**Band gap, density of states near the Fermi level and mean nearest-neighbour distance of films that contain arsenic**

Below are band gap, density of states near the Fermi level and mean nearest-neighbour distance of 10 films that contain arsenic. All values were calculated with r2SCAN using VASP.

| crystal | crystal structure | film | band gap (eV) | DOS within 0.2 eV of the Fermi level (states/eV per atom) | mean nearest-neighbour distance (Å) |
|---|---|---|---|---|---|
| AlInAs2(10-10) | P-3m1 | 13.3 Å | 0.000 | 0.397 | 2.61 |
| WAs(110) | I4_1md | 7.1 Å | 0.000 | 0.502 | 2.50 |
| BaRu2As2(101) | I4/mmm | 11.8 Å | 0.000 | 0.567 | 2.60 |
| NiAs2(100) | Pnnm | 4.7 Å | 0.000 | 0.603 | 2.25 |
| Ni2BiAs(11-20) | P-6m2 | 3.8 Å | 0.000 | 0.561 | 2.36 |
| Cu2As(100) | P4/nmm | 7.5 Å | 0.000 | 0.510 | 2.41 |
| Pd2As(10-10) | P-62m | 11.6 Å | 0.000 | 0.442 | 2.48 |
| LaNi2As2(101) | I4/mmm | 11.4 Å | 0.000 | 0.701 | 2.46 |
| YCuAs2(100) | P4/nmm | 3.9 Å | 0.000 | 0.242 | 2.56 |
| V2AsC(11-20) | P6_3/mmc | 4.6 Å | 0.000 | 0.855 | 2.11 |

Where the density of states near the Fermi level is higher, the mean nearest-neighbour distance is usually smaller. BaRu2As2(101) and Pd2As(10-10) go against this: BaRu2As2(101) has the higher density of states near the Fermi level (0.567 states/eV per atom against 0.442 states/eV per atom), yet its mean nearest-neighbour distance is larger, 2.60 Å against 2.48 Å. Of all entries, AlInAs2(10-10) reaches the largest mean nearest-neighbour distance (2.61 Å), while V2AsC(11-20) has the smallest (2.11 Å).